The table lists the electron affinity and ionisation energy of 7 sheets that contain molybdenum, calculated with HSE03 in VASP 6.6.1. Structures had been relaxed with PBE before these calculations.

```
crystal   electron affinity (eV)  ionisation energy (eV)
MoS3                         5.3                   7.056
MoS2                         4.3                   6.251
Mo2SeS3                      4.1                   6.039
Mo3Se2S4                     4.1                   5.994
MoSe2                        3.9                   5.631
Mo2TeS3                      3.9                   5.660
MoTe2                        3.7                   5.130
```

Electron affinity ranges from 3.7 eV for MoTe2 to 5.3 eV for MoS3. Crystals with a larger electron affinity mostly have a higher ionisation energy as well.